Computed Poisson's ratio, estimated Vickers hardness and volume per atom of selected crystals of space group Pm that contain phosphorus

The following table gives calculated Poisson's ratio, estimated Vickers hardness and volume per atom for 17 crystals of space group Pm that contain phosphorus. The calculations used PET-OMat-S and were carried out with UPET 0.3.1. The column of mean atomic mass is computed from composition, not from the calculations.

<table>
<tr><th>crystal</th><th>Poisson's ratio</th><th>estimated Vickers hardness (GPa)</th><th>volume per atom (Å³)</th><th>mean atomic mass (u)</th></tr>
<tr><td>In2B2AsP3</td><td>0.3137</td><td>4.1</td><td>18.600</td><td>52.39</td></tr>
<tr><td>In4SbAs2P</td><td>0.2798</td><td>3.6</td><td>30.489</td><td>95.23</td></tr>
<tr><td>Al3In5Sb6AsP</td><td>0.2772</td><td>3.5</td><td>31.679</td><td>93.22</td></tr>
<tr><td>Al3In3SbAs2P3</td><td>0.2741</td><td>4.6</td><td>25.711</td><td>65.83</td></tr>
<tr><td>In4SbAsP2</td><td>0.2718</td><td>3.8</td><td>29.678</td><td>89.74</td></tr>
<tr><td>In2AsP</td><td>0.2710</td><td>4.3</td><td>28.023</td><td>83.88</td></tr>
<tr><td>In6SbAsP4</td><td>0.2708</td><td>4.2</td><td>28.503</td><td>84.12</td></tr>
<tr><td>Ga3In3SbAs4P</td><td>0.2660</td><td>4.4</td><td>27.169</td><td>83.84</td></tr>
<tr><td>GaIn3Sb2AsP</td><td>0.2656</td><td>3.9</td><td>30.466</td><td>95.45</td></tr>
<tr><td>Al6Sb5P</td><td>0.2618</td><td>4.5</td><td>28.459</td><td>66.81</td></tr>
<tr><td>AlGa3In2P6</td><td>0.2581</td><td>6.1</td><td>22.622</td><td>54.30</td></tr>
<tr><td>Al2AsP</td><td>0.2576</td><td>6.5</td><td>22.161</td><td>39.96</td></tr>
<tr><td>Al4Ga2Sb3AsP2</td><td>0.2564</td><td>5.0</td><td>25.750</td><td>62.46</td></tr>
<tr><td>Al2Ga4Sb3P3</td><td>0.2520</td><td>5.1</td><td>25.267</td><td>65.92</td></tr>
<tr><td>Al5GaSb3As2P</td><td>0.2517</td><td>5.1</td><td>26.237</td><td>62.56</td></tr>
<tr><td>AlGa3SbAsP2</td><td>0.2432</td><td>5.8</td><td>23.590</td><td>61.85</td></tr>
<tr><td>Ga6Sb3As2P</td><td>0.2394</td><td>4.9</td><td>26.338</td><td>80.37</td></tr>
</table>

As a tendency, the mean atomic mass is lower for crystals whose estimated Vickers hardness is higher. The tendency does not hold for Al2Ga4Sb3P3 and In2B2AsP3. Although the estimated Vickers hardness of Al2Ga4Sb3P3 is higher (5.1 GPa compared with 4.1 GPa), its mean atomic mass, 65.92 u, is higher than that of In2B2AsP3, 52.39 u.